## Crystals of space group Cmmm that contain chlorine: computed volume per atom, band gap and lattice parameter c

This memo covers 7 crystals of space group Cmmm that contain chlorine. For each one the table gives volume per atom, band gap and lattice parameter c, as calculated with PBE in Quantum ESPRESSO.

| crystal | volume per atom (Å³) | band gap (eV) | c (Å) |
|---|---|---|---|
| Cs4Br3Cl | 40.930 | 4.3 | 4.341 |
| Sr2Cl2O | 24.587 | 3.5 | 3.490 |
| MgZnCl4 | 22.222 | 3.3 | 3.656 |
| Ba2Cl2O | 28.868 | 3.1 | 3.690 |
| BiSbN2Cl2 | 20.388 | 0.0 | 3.272 |
| TaBiN2Cl2 | 19.224 | 0.0 | 3.205 |
| NbBiN2Cl2 | 19.245 | 0.0 | 3.201 |

In most cases a larger volume per atom goes along with a larger band gap. Compare Ba2Cl2O with Sr2Cl2O: Ba2Cl2O has the larger volume per atom, 28.868 Å³ against 24.587 Å³, and still its band gap is smaller, 3.1 eV against 3.5 eV. Taking the 3 crystals that contain bismuth as one group, their mean band gap is 0.0 eV, while the rest of the table averages 3.5 eV.

Keep in mind that PBE tends to give band gaps below the measured values. Keep in mind that these calculations cannot show whether all of these crystals can be made. Some of them exist only on paper.